We calculated the substitution energy, change in volume per atom and distance to the site's neighbours of 10 point defects in crystals that contain arsenic with PET-MAD-S 1.6, using UPET, and the results are listed below.

```
crystal	crystal structure	defect	substitution energy (eV)	change in volume (%)	mean distance to neighbours (Å)
GaInSbAs	R3m	Pb-doped, cell of 28 atoms	0.891	1.25	2.81
Al3AsP2	P3m1	Sb-doped, cell of 48 atoms	1.497	1.58	2.56
NbSiAs	P4/nmm	Pb-doped, cell of 24 atoms	1.795	2.34	2.94
Al2Ga3As5	R3m	Sb-doped, cell of 40 atoms	0.698	1.25	2.59
Th4AsP3	Im-3m	Sn-doped, cell of 32 atoms	1.915	1.53	3.20
Ga3In2As5	R3m	Cd-doped, cell of 30 atoms	0.760	-0.36	2.58
BaPd2As2	I4/mmm	Y-doped, cell of 25 atoms	0.035	-2.42	3.39
NaCuAs	P6_3/mmc	Zr-doped, cell of 24 atoms	-2.149	-6.46	2.96
GaInAsP	Pm	Ge-doped, cell of 24 atoms	1.277	0.13	2.52
TiAs	P6_3/mmc	Hf-doped, cell of 32 atoms	-0.072	0.99	2.65
```

Among these crystals, Sn-doped Th4AsP3 has the highest substitution energy (1.915 eV) and Zr-doped NaCuAs the lowest (-2.149 eV). On the whole, a higher substitution energy goes with a larger change in volume per atom in this table. Expect some exceptions. The tendency does not hold for Ge-doped GaInAsP and Sb-doped Al2Ga3As5. The substitution energy of Ge-doped GaInAsP is 1.277 eV and that of Sb-doped Al2Ga3As5 is 0.698 eV, but the change in volume per atom of Ge-doped GaInAsP (0.13 %) is smaller than that of Sb-doped Al2Ga3As5 (1.25 %). Averaged over the 3 crystals that contain phosphorus, the substitution energy is 1.563 eV, compared with 0.280 eV for the rest.